### Sheets that contain bismuth: calculated minimum direct gap and ionisation energy

We calculated the minimum direct gap and ionisation energy of 11 sheets that contain bismuth with rVV10, using the unnamed plane-wave code, and collect the results in the table below.

\begin{tabular}{lrrr}
\hline
crystal & form & minimum direct gap (eV) & ionisation energy (eV) \\
\hline
InBiI2Br4 & single layer & 2.2 & 6.8 \\
Bi4Se3S3 & single layer & 1.1 & 5.5 \\
GeBiTe3 & 4 layers & 0.3 & 5.1 \\
Bi5SbTe9 & 2 layers & 0.5 & 5.2 \\
Bi2Se3 & 2 layers & 1.0 & 5.5 \\
Bi4Sb2Te9 & 2 layers & 0.5 & 5.1 \\
In2Bi2Sb2Te9 & 2 layers & 0.3 & 5.3 \\
GeSnBi4Te8 & single layer & 1.0 & 5.2 \\
BiSe2 & single layer & 1.1 & 5.5 \\
BiSb5Te6Se3 & single layer & 0.9 & 5.3 \\
BiSbTeSe2 & parallel, Se over Se & 0.8 & 5.6 \\
\hline
\end{tabular}

A higher ionisation energy is, for most of the crystals, accompanied by a larger minimum direct gap. For BiSbTeSe2 and GeSnBi4Te8 the trend is reversed: BiSbTeSe2 has the higher ionisation energy of the two (5.6 eV against 5.2 eV), while its minimum direct gap is smaller (0.8 eV against 1.0 eV). The mean minimum direct gap is 0.6 eV among the 7 crystals that contain tellurium and 1.4 eV among the remaining ones.